Here are 11 films that contain arsenic, each with its ionisation energy, electron affinity and minimum direct gap. The numbers come from calculations with r2SCAN, run in GPAW. A separate method, PBE, was used to relax the structures first.

| crystal | crystal structure | film | ionisation energy (eV) | electron affinity (eV) | minimum direct gap (eV) |
|---|---|---|---|---|---|
| BaRu2As2(101) | I4/mmm | 4.0 Å | 4.3 | 4.146 | 0.21 |
| Ga5SbAs4(010) | Cm | 8.3 Å | 5.1 | 3.776 | 1.41 |
| GaAs(110) | zinc blende | 16.3 Å | 5.2 | 4.060 | 1.13 |
| LiGaAsI(11-20) | R3m | 10.4 Å | 5.2 | 3.899 | 1.32 |
| GaInAsP(11-20) | R3m | 6.2 Å | 5.4 | 4.644 | 0.87 |
| GaInAs2(11-20) | P3m1 | 6.3 Å | 5.5 | 4.347 | 1.54 |
| Ga3As2P(010) | Imm2 | 6.0 Å | 5.5 | 4.759 | 1.14 |
| AlAs(110) | zinc blende | 12.2 Å | 5.6 | 4.247 | 1.95 |
| Al3GaAs3P(010) | Cm | 8.0 Å | 5.7 | 4.148 | 1.81 |
| AlGa2As2P(11-20) | P3m1 | 4.0 Å | 5.8 | 3.622 | 2.25 |
| Al2GaAsP2(11-20) | P3m1 | 3.9 Å | 6.0 | 3.651 | 2.50 |

Look down the table, and a pattern appears. A higher ionisation energy generally goes with a larger minimum direct gap. Compare GaInAsP(11-20) with Ga5SbAs4(010). The ionisation energy is 5.4 eV for GaInAsP(11-20) and 5.1 eV for Ga5SbAs4(010). The minimum direct gap is 0.87 eV for GaInAsP(11-20) and 1.41 eV for Ga5SbAs4(010). So GaInAsP(11-20) has the higher ionisation energy but the smaller minimum direct gap.